Results for crystals of three elements: band gap and formation energy

For 10 crystals of three elements, the table reports the band gap and formation energy as calculated with PBE+D3(BJ) in Quantum ESPRESSO. The formula gives the mean atomic mass directly. It is not an outcome of the calculations.

```
crystal   structure  mean atomic mass (u)  band gap (eV)  formation energy (eV/atom)
InSb3Te6        R3m                 124.6            0.0                       -0.16
Ga2PBr          R3m                  62.6            1.2                       -0.30
GaInO2         P3m1                  54.1            0.0                       -1.29
CaZnF4         Cmmm                  30.2            5.0                       -3.10
Zn2PI          P3m1                  72.2            0.8                       -0.36
GaCuO2         P3m1                  41.3            0.0                       -1.01
Cu2SbI         P3m1                  93.9            0.0                        0.05
AlIn2N3        P3m1                  49.8            0.0                       -0.20
As4Se3S3         Cm                  63.3            0.8                       -0.16
Ca2NCl        P-3m1                  32.4            2.2                       -1.69
```

Of all entries, Cu2SbI has the highest formation energy (0.05 eV/atom) and CaZnF4 the lowest formation energy (-3.10 eV/atom). The mean atomic mass and the formation energy mostly rise together: a higher mean atomic mass usually comes with a higher formation energy. Zn2PI runs against this trend. Its mean atomic mass is higher than that of AlIn2N3 (72.2 u against 49.8 u), yet its formation energy is lower (-0.36 eV/atom against -0.20 eV/atom).